The following table holds volume per atom and density of 10 crystals of space group P3m1, as computed with PBE in the unnamed code. The column of mean atomic mass comes from the chemical formula alone.

| crystal | mean atomic mass (u) | volume per atom (Å³) | density (g/cm³) |
|---|---|---|---|
| Al3WB2 | 47.73 | 12.7 | 6.3 |
| GaB3Sb4 | 73.65 | 20.8 | 5.9 |
| Zn3Se2S | 64.36 | 22.4 | 4.8 |
| Ga2AsP | 61.34 | 22.2 | 4.6 |
| ZnBe3Se4 | 51.04 | 18.9 | 4.5 |
| Zn9BeCd2S12 | 50.29 | 20.5 | 4.1 |
| Al2BAs3 | 48.26 | 20.3 | 3.9 |
| Sr2BeTe3 | 94.51 | 40.3 | 3.9 |
| SiC2 | 17.37 | 9.0 | 3.2 |
| Al2BP3 | 26.28 | 17.8 | 2.5 |

The table shows the volume per atom mostly following the mean atomic mass: higher mean atomic mass, larger volume per atom. Not every pair follows the pattern. For Al3WB2 and Al2BP3, the mean atomic masses are 47.73 u and 26.28 u, so Al3WB2 has the higher mean atomic mass, yet the volumes per atom are 12.7 Å³ and 17.8 Å³, and the volume per atom of Al3WB2 is the smaller one. For the volume per atom, Sr2BeTe3 leads the table with 40.3 Å³, and SiC2 comes last with 9.0 Å³.